**Crystals that contain titanium: formation energy and minimum optical phonon frequency**

Below are formation energy and minimum optical phonon frequency of 10 crystals that contain titanium. All values were calculated with PET-OMat-S in UPET.

| crystal | structure | formation energy (eV/atom) | min. optical phonon at Γ (cm⁻¹) |
|---|---|---|---|
| ZrTi3N2 | Amm2 | -1.3107 | -44 |
| ZrTi6PtSi8 | Pm | -0.6910 | 50 |
| Ti3Mo4 | C2/m | -0.0976 | 82 |
| Ti3NbMo4 | P4/mmm | -0.0497 | 106 |
| TiTaRe2 | P4mm | -0.2249 | 115 |
| ZrHf2TiN4 | Cm | -1.7916 | 121 |
| TiCoNiSi6 | I4mm | -0.3744 | 138 |
| Ti2CuRh | P4mm | -0.3675 | 144 |
| TiAlCoRh | P4mm | -0.7386 | 149 |
| Ti2VC2N | I4mm | -1.0371 | 227 |

Formation energy spans from -1.7916 eV/atom for ZrHf2TiN4 to -0.0497 eV/atom for Ti3NbMo4. No clear relation between minimum optical phonon frequency and formation energy shows in this table. Formation energy averages -1.3798 eV/atom over the 3 crystals that contain nitrogen and -0.3634 eV/atom over the remaining ones. Imaginary frequencies are written as negative values here. Any such value means the structure is not stable in this form.